### The band gap, density and mean nearest-neighbour distance of crystals that contain gallium

For 10 crystals that contain gallium, the band gap, density and mean nearest-neighbour distance were calculated with r2SCAN+D3(BJ) using VASP and are given below.

| crystal | band gap (eV) | density (g/cm³) | mean nearest-neighbour distance (Å) |
|---|---|---|---|
| GaB3AsN3 (Pmm2) | 1.1 | 3.7 | 1.5591 |
| AlGaB2N4 (Cm) | 4.5 | 4.4 | 1.6640 |
| GaInS3 (Cmc2_1) | 2.3 | 4.2 | 2.3274 |
| Ga6In2Se5S3 (P3m1) | 1.1 | 4.8 | 2.4556 |
| Ga7InSe8 (Cm) | 1.3 | 5.1 | 2.4569 |
| Ga6TeSe5 (Cm) | 1.3 | 5.1 | 2.4577 |
| Ga3In3Se4S2 (Cm) | 1.2 | 4.9 | 2.4721 |
| Ga3In3Te2Se4 (Cm) | 0.9 | 5.3 | 2.5627 |
| GaInTeSe (P6_3mc) | 0.4 | 5.4 | 2.6231 |
| Ga6InSb7 (Imm2) | 0.3 | 5.6 | 2.6530 |

In most cases, the mean nearest-neighbour distance is larger where the density is higher. Ga7InSe8 departs from this trend: its density of 5.1 g/cm³ exceeds the 4.9 g/cm³ of Ga3In3Se4S2, yet its mean nearest-neighbour distance of 2.4569 Å is smaller than the 2.4721 Å of Ga3In3Se4S2. Ga6InSb7 has the highest density in the table at 5.6 g/cm³, while GaB3AsN3 has the lowest at 3.7 g/cm³. A mean density of 5.0 g/cm³ is found for the 7 crystals that contain indium, against 4.4 g/cm³ for all others.